# A table of volume per atom and density for crystals that contain cadmium

We calculated the volume per atom and density of 9 crystals that contain cadmium with PBE. The calculations used VASP. The table gives the results. Mean atomic masses are taken from the formula alone.

| crystal | structure | volume per atom (Å³) | mean atomic mass (u) | density (g/cm³) |
|---|---|---|---|---|
| ZnCd3O | P4mm | 20.38 | 83.7 | 6.822 |
| Mg4Cd | Cmmm | 24.53 | 41.9 | 2.838 |
| Li3Cd2Pb2 | C2/m | 26.11 | 94.3 | 5.997 |
| BeCd3Te4 | Cmmm | 26.51 | 107.1 | 6.707 |
| CdSn2 | fluorite | 29.15 | 116.6 | 6.643 |
| Mg3CdTe2 | P6/mmm | 31.55 | 73.4 | 3.864 |
| Mg3CdTe4 | P1 | 35.15 | 87.0 | 4.108 |
| CdPb3Te2 | P-62m | 38.49 | 164.9 | 7.113 |
| NaCdI3 | cubic perovskite | 42.39 | 103.2 | 4.043 |

Crystals with a higher mean atomic mass tend to have a higher density. Compare NaCdI3 with ZnCd3O. The mean atomic mass of NaCdI3 is higher, at 103.2 u against 83.7 u. But its density is lower, at 4.043 g/cm³ against 6.822 g/cm³. NaCdI3 has heavier atoms than ZnCd3O, yet a lower density. Its volume per atom of 42.39 Å³, against 20.38 Å³ for ZnCd3O, accounts for this.